## The Fermi velocity and density of states near the Fermi level of crystals of space group Pmma

For 8 crystals of space group Pmma, the table gives the Fermi velocity and density of states near the Fermi level. The values come from calculations with WC, carried out in FLEUR. A separate relaxation with PBEsol supplied the crystal structures. The mean atomic mass is not a result of the calculations. It follows directly from the formula.

```
crystal  mean Fermi velocity (×10⁵ m/s)  mean atomic mass (u)  DOS within 0.2 eV of the Fermi level (states/eV per atom)
RuW                               3.868                142.45                                                       1.03
TiPt                              3.379                121.47                                                       0.99
PtRe                              3.690                190.65                                                       0.88
CoW                               4.029                121.39                                                       0.83
NiW                               3.925                121.27                                                       0.74
PtMo                              3.769                145.52                                                       0.73
IrW                               5.912                188.03                                                       0.61
CuW                               4.610                123.69                                                       0.61
```

Crystals with a higher density of states near the Fermi level tend to have a lower Fermi velocity. One exception is RuW. Its density of states near the Fermi level of 1.03 states/eV per atom exceeds the 0.88 states/eV per atom of PtRe, but its Fermi velocity (3.868 ×10⁵ m/s) is higher than that of PtRe (3.690 ×10⁵ m/s). The tendency also fails for CoW and PtMo. The density of states near the Fermi level is higher for CoW (0.83 states/eV per atom) than for PtMo (0.73 states/eV per atom). The Fermi velocity, by contrast, is higher for CoW (4.029 ×10⁵ m/s) than for PtMo (3.769 ×10⁵ m/s). The Fermi velocity ranges from 3.379 ×10⁵ m/s for TiPt to 5.912 ×10⁵ m/s for IrW. The 5 crystals that contain tungsten have a mean Fermi velocity of 4.469 ×10⁵ m/s. The others average 3.613 ×10⁵ m/s.